I ran PET-OMAD-S calculations in UPET for 14 crystals that contain carbon. The table gives the resulting maximum zone-centre phonon frequency without LO shift and longitudinal speed of sound for each of them.

```
crystal    structure  max. phonon at Γ, no LO shift (cm⁻¹)  longitudinal speed of sound (km/s)
Hf4CN3         Pm-3m                                 586.7                                 5.9
ZrWC            P3m1                                 608.7                                 5.3
Hf3WCN3         P4mm                                 624.5                                 5.6
Ta2NbC3       I4/mmm                                 635.5                                 6.4
Hf3VC2N2         R3m                                 663.5                                 6.2
W5Mo2C7           Cm                                 676.6                                 7.0
Zr3Nb3CN5         Cm                                 695.3                                 7.5
NbAl2C3         Immm                                 696.5                                 8.6
Ta2WMo2C5       P3m1                                 718.2                                 6.7
TaVC2          P-6m2                                 730.1                                 6.9
Si5SnC2           Cm                                 733.7                                 7.3
Zr3VC4          Cmmm                                 736.5                                 8.3
Ta3Si5C8         P-4                                 794.4                                 6.7
ZrSi5C6           R3                                 855.0                                 9.7
```

Of all entries, ZrSi5C6 has the highest longitudinal speed of sound, at 9.7 km/s, and ZrWC the lowest, at 5.3 km/s. On the whole, maximum zone-centre phonon frequency without LO shift rises with longitudinal speed of sound in this table, though not in every case. Not every pair fits. The maximum zone-centre phonon frequency without LO shift of NbAl2C3 is lower than that of Ta3Si5C8 (696.5 cm⁻¹ against 794.4 cm⁻¹), although the longitudinal speed of sound of NbAl2C3 is higher (8.6 km/s against 6.7 km/s).